Table: degree of spin polarisation near the Fermi level, maximum atomic spin moment and density of states near the Fermi level of crystals of three elements

For 10 crystals of three elements, the degree of spin polarisation near the Fermi level, maximum atomic spin moment and density of states near the Fermi level were calculated with LDA using VASP. The results are tabulated below. Structures used here came from an earlier relaxation with PBE. Mean atomic masses were taken from the formulas, not from the calculations.

<table>
<tr><th>crystal</th><th>structure</th><th>mean atomic mass (u)</th><th>degree of spin polarisation (%)</th><th>max. spin moment of an atom (μB)</th><th>DOS within 0.2 eV of the Fermi level (states/eV per atom)</th></tr>
<tr><td>HfCrN2</td><td>P-3m1</td><td>64.6</td><td>21.88</td><td>2.16</td><td>0.423</td></tr>
<tr><td>FeBC</td><td>P6_3mc</td><td>26.2</td><td>21.33</td><td>2.22</td><td>0.598</td></tr>
<tr><td>MnCrTe2</td><td>Imm2</td><td>90.5</td><td>1.62</td><td>3.63</td><td>0.727</td></tr>
<tr><td>FePtB</td><td>Fmmm</td><td>87.2</td><td>35.64</td><td>2.19</td><td>0.757</td></tr>
<tr><td>MnFeO2</td><td>I4_1/amd</td><td>35.7</td><td>36.00</td><td>4.03</td><td>0.880</td></tr>
<tr><td>Ga2Co3Sn2</td><td>Cm</td><td>79.1</td><td>27.54</td><td>0.71</td><td>0.960</td></tr>
<tr><td>TiFe2Mo</td><td>P4/mmm</td><td>63.9</td><td>37.45</td><td>0.95</td><td>1.009</td></tr>
<tr><td>Fe2CoPd</td><td>I4/mmm</td><td>69.3</td><td>60.75</td><td>2.66</td><td>1.010</td></tr>
<tr><td>Fe2CoPt</td><td>Immm</td><td>91.4</td><td>67.36</td><td>2.72</td><td>1.086</td></tr>
<tr><td>MnCr2Fe</td><td>P4/mmm</td><td>53.7</td><td>41.97</td><td>1.35</td><td>1.511</td></tr>
</table>

In most cases, a crystal with a higher density of states near the Fermi level also showed a higher degree of spin polarisation near the Fermi level. MnCrTe2 and HfCrN2 were one exception. Although MnCrTe2 had the higher density of states near the Fermi level (0.727 states/eV per atom, against 0.423 states/eV per atom for HfCrN2), its degree of spin polarisation near the Fermi level of 1.62 % was lower than the 21.88 % of HfCrN2.